# Films with (100) faces: calculated minimum direct gap, ionisation energy and surface energy

For 10 films with (100) faces, the table gives the minimum direct gap, ionisation energy and surface energy as we calculate them with PBEsol, using VASP 6.6.1.

| crystal | crystal structure | film | minimum direct gap (eV) | ionisation energy (eV) | surface energy (J/m²) |
|---|---|---|---|---|---|
| Zn2HgSe3(100) | Imm2 | 4.1 Å | 1.840 | 5.6 | 0.263 |
| GePbSeS(100) | Pmn2_1 | 8.0 Å | 0.850 | 4.6 | 0.275 |
| Cd2TeSe(100) | P4/nmm | 4.2 Å | 0.521 | 4.7 | 0.338 |
| AlIn4Sb5(100) | Imm2 | 4.6 Å | 1.227 | 4.9 | 0.407 |
| MgZn3CdSe5(100) | Imm2 | 6.1 Å | 1.665 | 5.6 | 0.438 |
| Zn3SeS2(100) | Imm2 | 5.8 Å | 2.290 | 5.9 | 0.510 |
| Ga2O3(100) | C2/m | 6.0 Å | 2.241 | 7.1 | 0.555 |
| MgH2(100) | rutile | 20.1 Å | 3.455 | 6.0 | 0.658 |
| MgZn2O3(100) | Cmc2_1 | 9.7 Å | 1.884 | 6.4 | 1.088 |
| ZrHfO4(100) | Pmmn | 5.4 Å | 2.533 | 4.7 | 1.835 |

We see minimum direct gap and surface energy move together in most rows: a crystal with a larger minimum direct gap usually has a higher surface energy. The tendency does not hold for Zn2HgSe3(100) and Cd2TeSe(100). Although Zn2HgSe3(100) has the larger minimum direct gap of the two, 1.840 eV against 0.521 eV, its surface energy of 0.263 J/m² is lower than the 0.338 J/m² of Cd2TeSe(100).

Likewise, Zn3SeS2(100) shows the larger minimum direct gap (2.290 eV, compared with 1.884 eV for MgZn2O3(100)), while its surface energy is lower: 0.510 J/m² against 1.088 J/m² for MgZn2O3(100). Of all entries, ZrHfO4(100) shows the highest surface energy (1.835 J/m²) and Zn2HgSe3(100) the lowest surface energy (0.263 J/m²). We split the table into the 3 crystals that contain oxygen and the others. The mean surface energy is 1.159 J/m² for the first group and 0.413 J/m² for the second.